## Computed change in volume per atom and density of states near the Fermi level across phosphorus-doped crystals

We report the change in volume per atom and density of states near the Fermi level of 12 phosphorus-doped crystals, calculated at the r2SCAN level with VASP 6.6.1.

| crystal | crystal structure | defect | change in volume (%) | DOS within 0.4 eV of the Fermi level (states/eV per atom) |
|---|---|---|---|---|
| Zr6CN5 | P2/m | P-doped, cell of 24 atoms | 4.250 | 0.30 |
| Si3C | P-4m2 | P-doped, cell of 32 atoms | 3.472 | 0.09 |
| Hf4CN3 | R-3m | P-doped, cell of 32 atoms | 3.303 | 0.23 |
| Zr3CN | R3c | P-doped, cell of 30 atoms | 3.124 | 0.58 |
| HfTaC2 | P4/mmm | P-doped, cell of 32 atoms | 2.941 | 0.23 |
| TaWSi2C4 | P3m1 | P-doped, cell of 32 atoms | 2.814 | 0.29 |
| AlB2 | P6/mmm | P-doped, cell of 72 atoms | 2.507 | 0.13 |
| YAs | rock salt | P-doped, cell of 32 atoms | -0.451 | 0.07 |
| Si4Ge3Sn | P3m1 | P-doped, cell of 32 atoms | -0.710 | 0.15 |
| Si4GeC3 | P-43m | P-doped, cell of 32 atoms | -1.592 | 0.04 |
| AgBiTe2 | R-3m | P-doped, cell of 28 atoms | -2.080 | 0.31 |
| BaPtSb | P-6m2 | P-doped, cell of 24 atoms | -2.192 | 0.59 |

Across the set, density of states near the Fermi level spans 0.04 states/eV per atom (P-doped Si4GeC3) to 0.59 states/eV per atom (P-doped BaPtSb). No clear relation between density of states near the Fermi level and change in volume per atom is apparent in this table. On average, density of states near the Fermi level is 0.14 states/eV per atom for the 4 crystals that contain silicon and 0.30 states/eV per atom for the rest.